## Crystals of three elements and their calculated mean nearest-neighbour distance, formation energy, band gap and density

The mean nearest-neighbour distance, formation energy, band gap and density of 6 crystals of three elements, calculated at the PBE+D3+SOC level with SIESTA 5.4.2, are listed in the table.

| crystal | mean nearest-neighbour distance (Å) | formation energy (eV/atom) | band gap (eV) | density (g/cm³) |
|---|---|---|---|---|
| HgCdTe2 (R3m) | 2.81 | −0.2247 | 0.00 | 6.902 |
| HgCdSe2 (R3m) | 2.64 | −0.4311 | 0.00 | 6.888 |
| CdHgS2 (R3m) | 2.53 | −0.6489 | 0.41 | 6.274 |
| Mg2PCl (P3m1) | 2.52 | −1.1558 | 1.76 | 2.186 |
| Mg2PBr (P3m1) | 2.58 | −1.0676 | 1.87 | 2.853 |
| Mg2PI (P3m1) | 2.66 | −0.9207 | 1.93 | 3.367 |

A larger mean nearest-neighbour distance is generally accompanied by a higher formation energy, although the trend is not strict. This tendency is not followed by Mg2PBr and CdHgS2. Although the mean nearest-neighbour distance of Mg2PBr is larger (2.58 Å against 2.53 Å), its formation energy of −1.0676 eV/atom is lower than the −0.6489 eV/atom of CdHgS2. Among the crystals listed, HgCdTe2 exhibits the largest mean nearest-neighbour distance, at 2.81 Å, while Mg2PCl exhibits the smallest, at 2.52 Å. A steady rise in mean nearest-neighbour distance is observed along the series Mg2PCl 2.52 Å, Mg2PBr 2.58 Å, Mg2PI 2.66 Å, in which one element is exchanged for successively heavier members of the same group. CdHgS2 and Mg2PCl have nearly the same mean nearest-neighbour distance (2.53 Å and 2.52 Å) but clearly different formation energies (−0.6489 eV/atom and −1.1558 eV/atom).